This table gives density and maximum zone-centre phonon frequency without LO shift for 12 crystals that contain gallium. The values are not measured. They were calculated with WC, using SIESTA. Whether each of these crystals can be made is not something this kind of calculation can tell. Some of them exist only on paper.

\begin{tabular}{lrrr}
\hline
crystal & structure & density (g/cm³) & max. phonon at Γ, no LO shift (cm⁻¹) \\
\hline
GaBPN & P3m1 & 4.378 & 906.0 \\
GaSb2AsP2 & P3m1 & 4.537 & 370.4 \\
ScGaO3 & R-3c & 4.695 & 641.2 \\
AgGaS2 & I-42d & 4.703 & 354.7 \\
MgGa2As2 & R-3m & 4.818 & 273.6 \\
GaInSbP & Pmm2 & 5.108 & 302.7 \\
GaAs & wurtzite & 5.197 & 268.1 \\
GaIn3As3P & Pmm2 & 5.254 & 314.6 \\
GaIn3As3N & Pmm2 & 5.765 & 393.3 \\
TiGa & P4/mmm & 6.386 & 264.8 \\
GaIn3 & Cmmm & 7.112 & 126.3 \\
GaFe3 & Cu3Au type & 8.322 & 294.1 \\
\hline
\end{tabular}

Crystals with a higher density mostly have a lower maximum zone-centre phonon frequency without LO shift. This is a tendency, not a strict rule. The tendency does not hold for GaIn3As3N and MgGa2As2. For GaIn3As3N, the density is 5.765 g/cm³ and the maximum zone-centre phonon frequency without LO shift is 393.3 cm⁻¹. For MgGa2As2, they are 4.818 g/cm³ and 273.6 cm⁻¹. So GaIn3As3N has the higher density but the higher maximum zone-centre phonon frequency without LO shift. A further exception is GaFe3 compared with GaAs. The density of GaFe3 is higher (8.322 g/cm³ versus 5.197 g/cm³), while its maximum zone-centre phonon frequency without LO shift is higher (294.1 cm⁻¹ versus 268.1 cm⁻¹). The 4 crystals that contain phosphorus have a mean density of 4.819 g/cm³. The mean for the other crystals is 5.875 g/cm³. GaFe3 has the highest density, 8.322 g/cm³. GaBPN has the lowest, 4.378 g/cm³.